For 15 point defects in crystals that contain oxygen, maximum gap near the Fermi level and substitution energy were calculated with PBEsol using VASP 6.6.1. The results are given below.

| crystal | crystal structure | defect | max. gap near the Fermi level (eV) | substitution energy (eV) |
|---|---|---|---|---|
| YScTa2O8 | P2 | Nb-doped, cell of 24 atoms | 3.747 | 0.52 |
| La2O3 | P-3m1 | V-doped, cell of 45 atoms | 2.758 | 4.24 |
| ZrGe3O8 | Immm | Hf-doped, cell of 24 atoms | 1.717 | -5.26 |
| Sc2TaNbO8 | P2 | Cd-doped, cell of 24 atoms | 3.536 | 8.32 |
| Lu2O3 | P-3m1 | Sc-doped, −1.5% biaxial strain in the (0001) plane, cell of 30 atoms | 3.832 | 0.02 |
| AlGa2InO6 | Cm | Zn-doped, cell of 40 atoms | 1.707 | 2.88 |
| LaScO3 | Pnma | Bi-doped, cell of 40 atoms | 3.788 | 5.98 |
| TiSiO4 | P321 | B-doped, cell of 36 atoms | 3.280 | 4.22 |
| MgZnO2 | Cm | In-doped, −1.5% biaxial strain in the (10-10) plane, cell of 36 atoms | 1.283 | 1.14 |
| ZrO2 | P4_2/mnm | N-doped, cell of 24 atoms | 2.592 | 5.45 |
| NiO | R-3m | Re-doped, cell of 28 atoms | 0.405 | 2.57 |
| MgScGaO4 | R3m | Ag-doped, cell of 28 atoms | 1.573 | 6.52 |
| Ta2O5 | Pbam | W-doped, cell of 28 atoms | 2.750 | 3.39 |
| LiTaO3 | Cmcm | F-doped, cell of 30 atoms | 3.225 | 1.15 |
| NaLaO2 | R-3m | Zn-doped, cell of 28 atoms | 2.006 | 2.71 |

The values of substitution energy and maximum gap near the Fermi level in the table are not related in a clear way. Mean maximum gap near the Fermi level: 3.314 eV for the 4 crystals that contain tantalum, 2.267 eV for the remaining crystals. The largest maximum gap near the Fermi level in the table belongs to Sc-doped Lu2O3 (3.832 eV), the smallest to Re-doped NiO (0.405 eV).

Conditions: neutral defects. Reference for exchanged atoms: the pure elements.